### Calculated formation energy, minimum direct gap and effective hole mass of crystals of four elements

The table lists the formation energy, minimum direct gap and effective hole mass of 9 crystals of four elements, calculated with PBEsol in GPAW. The column of mean atomic mass is derived from the formula and is not a result of the calculations.

```
crystal      structure  mean atomic mass (u)  formation energy (eV/atom)  minimum direct gap (eV)  hole mass (mₑ)
Sb2As2Te3S3         Cm                  87.2                       -0.09                      0.5             0.6
ZrSnPb2O6         I4mm                  72.0                       -2.02                      2.6             0.6
AlIn3AsP3         Aem2                  67.4                       -0.29                      0.8             0.2
ZrTiPb2O6         I4/m                  64.9                       -2.44                      2.2             0.6
ZrTi2Pb3O9        P4mm                  63.5                       -2.41                      2.0             0.5
Na6AsPSe8          P-4                  54.7                       -0.71                      0.6             0.7
Ba2SrSeO6        Fm-3m                  53.7                       -2.19                      2.7             1.8
Y2ScAl3N6         P3m1                  32.3                       -1.34                      2.5             3.2
SrGeH2O4         I-42d                  28.3                       -1.92                      4.3             2.7
```

- In the table, Y2ScAl3N6 has the largest effective hole mass, at 3.2 mₑ, and AlIn3AsP3 has the smallest effective hole mass, at 0.2 mₑ.
- The mean atomic mass tends to fall as the effective hole mass rises.
- Sb2As2Te3S3 and AlIn3AsP3 run against this tendency. Sb2As2Te3S3 has the larger effective hole mass, 0.6 mₑ against 0.2 mₑ, but its mean atomic mass, 87.2 u, is higher than the 67.4 u of AlIn3AsP3.
- Averaged over the 3 crystals that contain arsenic, the effective hole mass is 0.5 mₑ. Averaged over the others, it is 1.6 mₑ.

It should be kept in mind that these calculations do not decide whether all of the crystals can be made, and that some exist only on paper.